The following values are calculated, not measured: minimum direct gap and surface energy for 9 films that contain sulfur, obtained with PBEsol in GPAW 26.7.0.

| crystal | crystal structure | film | minimum direct gap (eV) | surface energy (J/m²) |
|---|---|---|---|---|
| Sb2AsS2(110) | C2/m | 14.7 Å | 0.40 | 0.6 |
| Pb2TeS(010) | C2/m | 4.4 Å | 1.66 | 0.3 |
| Na2S(001) | Pnma | 12.5 Å | 1.93 | 0.4 |
| Na4SnS4(001) | P-42_1c | 10.4 Å | 2.11 | 0.4 |
| Cd5TeSe2S2(100) | Imm2 | 4.3 Å | 2.00 | 0.3 |
| CdS2(001) | Pa-3 | 12.6 Å | 1.43 | 0.3 |
| Bi2Sb2Te3S3(010) | Cm | 8.3 Å | 1.07 | 0.3 |
| MgHg2SeS2(100) | I-4m2 | 6.3 Å | 1.08 | 0.4 |
| BiSI(010) | Pnma | 8.3 Å | 1.96 | 0.3 |

I see no clear relation between the surface energy and the minimum direct gap in this table. The minimum direct gap ranges from 0.40 eV for Sb2AsS2(110) to 2.11 eV for Na4SnS4(001).